### Films with (001) faces: density of states near the Fermi level and work function

The table lists the density of states near the Fermi level and work function of 18 films with (001) faces, calculated with LDA in VASP. The geometries used here were relaxed with PBE in a separate step.

| crystal | crystal structure | film | DOS within 0.2 eV of the Fermi level (states/eV per atom) | work function (eV) |
|---|---|---|---|---|
| NiB(001) | Cmcm | 8.9 Å | 0.319 | 5.455 |
| YB12(001) | Fm-3m | 7.5 Å | 0.323 | 5.417 |
| NbPS(001) | Immm | 12.0 Å | 0.321 | 5.386 |
| Te(001) | Pm-3m | 12.8 Å | 0.572 | 4.972 |
| InAs(001) | rock salt | 11.5 Å | 0.537 | 4.789 |
| Co(001) | Fd-3m | 7.6 Å | 1.378 | 4.768 |
| AlCo(001) | P2_13 | 6.9 Å | 1.192 | 4.689 |
| Ag(001) | fcc | 12.4 Å | 0.275 | 4.652 |
| Al2Co(001) | P2/m | 6.3 Å | 0.625 | 4.631 |
| W(001) | bcc | 15.9 Å | 0.778 | 4.434 |
| TiSe(001) | – | 9 Å, Se at the surface | 1.204 | 4.271 |
| Al5Cd(001) | P2/m | 21.6 Å | 0.442 | 4.221 |
| Zr2Ag(001) | I4/mmm | 12.1 Å | 1.455 | 4.006 |
| TiSi2(001) | Fddd | 8.6 Å | 0.780 | 3.940 |
| NbC(001) | rock salt | 9.0 Å | 0.415 | 3.939 |
| Mg2Cu3Au(001) | – | 13 Å, Mg at the surface | 0.353 | 3.766 |
| Na3Au2Hg(001) | – | 8 Å, Au at the surface | 0.351 | 3.451 |
| NaHg(001) | – | 8 Å, Hg at the surface | 0.442 | 3.236 |

Of all entries, NiB(001) reaches the largest work function with 5.455 eV, while NaHg(001) stays at 3.236 eV, the smallest value listed. Knowing the density of states near the Fermi level of a crystal in this table says little about its work function.